## Calculated mean nearest-neighbour distance, ionisation energy, minimum direct gap and surface energy of films with (001) faces

Listed in this table are 9 films with (001) faces, together with their mean nearest-neighbour distance, ionisation energy, minimum direct gap and surface energy. All values were calculated with r2SCAN using VASP.

```
crystal       crystal structure    film  mean nearest-neighbour distance (Å)  ionisation energy (eV)  minimum direct gap (eV)  surface energy (J/m²)
InCl(001)                  Cmcm   9.0 Å                               2.8011                    5.40                    2.298                    0.1
Na3SbS4(001)              I-43m  14.2 Å                               2.5581                    6.49                    2.560                    0.3
BaSe(001)             rock salt  13.3 Å                               3.2658                    4.43                    2.359                    0.3
AlGaS3(001)                C2/m   6.8 Å                               2.2316                    6.94                    2.668                    0.7
TiO2(001)                  Pnma   4.5 Å                               1.8553                    6.65                    2.550                    0.9
SrZrO3(001)                Pnma   5.8 Å                               2.0888                    5.57                    3.897                    1.2
NbInO4(001)                P2/c  10.3 Å                               1.9346                    7.04                    3.154                    1.4
GeO2(001)              P4_12_12  12.6 Å                               1.7261                    8.34                    2.699                    1.7
Sc2AlN3(001)               C2/m  11.8 Å                               2.0733                    3.69                    1.494                    2.2
```

The minimum direct gap ranges from 1.494 eV for Sc2AlN3(001) to 3.897 eV for SrZrO3(001). As a rule, the minimum direct gap and the ionisation energy rise together in this table, although individual crystals may depart from this. The tendency does not hold for SrZrO3(001) and AlGaS3(001). With a minimum direct gap of 3.897 eV, SrZrO3(001) lies above AlGaS3(001) at 2.668 eV, yet the ionisation energy of SrZrO3(001) is lower, with 5.57 eV against 6.94 eV. Of the crystals listed, 4 contain oxygen. Their mean minimum direct gap is 3.075 eV, compared with 2.276 eV for the others.